The mean nearest-neighbour distance, formation energy and Fermi velocity of 11 crystals with the Heusler structure are tabulated below. I obtained them from calculations with r2SCAN, carried out in VASP 6.6.1.

```
crystal  mean nearest-neighbour distance (Å)  formation energy (eV/atom)  mean Fermi velocity (×10⁵ m/s)
ScInAu2                               2.9205                       -0.70                            7.64
ZnNi2Ge                               2.4856                       -0.22                            6.86
LiGa2Ir                               2.6108                       -0.56                            8.74
ZnCu2Ge                               2.5903                        0.13                            8.87
ZnNi2Cu                               2.4442                       -0.11                            6.45
BePt2Ge                               2.6049                       -0.27                            6.93
NbAlNi2                               2.5741                       -0.46                            3.42
LiIr2Sn                               2.6721                       -0.33                           10.27
LuMgZn2                               2.8869                       -0.34                            9.39
TiZn2Co                               2.5660                       -0.09                            3.65
LiGa2Pt                               2.6432                       -0.66                           11.11
```

- ScInAu2 has the largest mean nearest-neighbour distance in the table, at 2.9205 Å, and ZnNi2Cu the smallest mean nearest-neighbour distance, at 2.4442 Å.
- Sorting the table by Fermi velocity puts most crystals in a similar order by mean nearest-neighbour distance, so a higher Fermi velocity usually means a larger mean nearest-neighbour distance.
- An example against the trend: LiGa2Pt has a higher Fermi velocity than ScInAu2, 11.11 ×10⁵ m/s compared with 7.64 ×10⁵ m/s, and still a smaller mean nearest-neighbour distance, 2.6432 Å compared with 2.9205 Å.
- ZnNi2Ge and NbAlNi2 are a second exception: ZnNi2Ge has the higher Fermi velocity (6.86 ×10⁵ m/s against 3.42 ×10⁵ m/s), yet its mean nearest-neighbour distance of 2.4856 Å is smaller than the 2.5741 Å of NbAlNi2.